For 12 crystals that contain yttrium the net spin moment per atom and density of states near the Fermi level were computed with r2SCAN, using VASP 6.6.1, and the results are listed below. For the structures themselves, a relaxation with PBEsol was done first, and these calculations start from it.

```
crystal     structure  net moment per atom (μB)  DOS within 0.2 eV of the Fermi level (states/eV per atom)
YScMn2O6        P-3m1                     0.800                                                      0.055
GdYP2            R-3m                     1.746                                                      0.079
YTiAl2O6       P4/mmm                     0.100                                                      0.131
Y2AlRuO6       P4/mmm                     0.101                                                      0.154
YHfFe4          F-43m                     1.136                                                      0.342
YZrFe4          F-43m                     1.131                                                      0.365
YMn2Sb2         P-3m1                     0.000                                                      0.495
KYIrO4           I4mm                     0.132                                                      0.499
YMnAl          P4/nmm                     1.010                                                      0.529
CaY2CrO6          R-3                     0.200                                                      0.543
YNbFe4          F-43m                     1.124                                                      0.594
YCo2      cubic Laves                     0.639                                                      0.878
```

YCo2 has the highest density of states near the Fermi level, at 0.878 states/eV per atom, while YScMn2O6 has the lowest, at 0.055 states/eV per atom. The density of states near the Fermi level does not say much about the net spin moment per atom here. The two do not follow any clear pattern.